The following entries cover 6 crystals that contain beryllium. Their minimum direct gaps are calculated values, obtained with B1WC in VASP. The calculations start from structures relaxed beforehand with r2SCAN. The mean atomic mass requires no calculation beyond the formula itself.

```
crystal,structure,minimum direct gap (eV),mean atomic mass (u)
BeAu2SnS4,I-4,0.907,81.24
BeSiN2,I-42d,4.763,16.28
Na2BeSnS4,I-4,3.417,37.74
BeAg2SnS4,I-4,1.999,58.96
Li2BeSnS4,I-4,3.613,33.73
Be2TeSe,P-4m2,2.680,56.15
```

The minimum direct gap ranges from 0.907 eV for BeAu2SnS4 to 4.763 eV for BeSiN2. Ordered by mean atomic mass, the crystals fall in exactly the reverse sequence of their order by minimum direct gap.